The effective hole mass and formation energy of crystals of three elements

Here we report calculated effective hole mass and formation energy for 9 crystals of three elements. All values come from PBEsol calculations run in VASP 6.6.1.

| crystal | structure | hole mass (mₑ) | formation energy (eV/atom) |
|---|---|---|---|
| Zn2HgTe3 | I-4m2 | 0.086 | -0.3031 |
| AlInAs2 | P-4m2 | 0.110 | -0.3053 |
| TiInAu | half-Heusler | 0.967 | -0.3186 |
| Li3SbS3 | R3c | 1.409 | -0.9623 |
| GaAlN2 | I-42d | 0.532 | -1.0596 |
| Sc5In3N8 | P3m1 | 0.251 | -1.1668 |
| CsSrBr3 | Pnma | 1.192 | -2.1513 |
| Zr3GeO8 | P2/m | 1.918 | -3.0200 |
| LaYO3 | C2/m | 1.918 | -3.5621 |

As a rule, though not a strict one, the effective hole mass decreases as the formation energy increases. The trend does not hold for TiInAu and Sc5In3N8. Although the formation energy of TiInAu is higher (-0.3186 eV/atom versus -1.1668 eV/atom), its effective hole mass (0.967 mₑ) is larger than that of Sc5In3N8 (0.251 mₑ). Averaged over the 3 crystals that contain indium, the effective hole mass is 0.443 mₑ. For the remaining crystals it is 1.176 mₑ.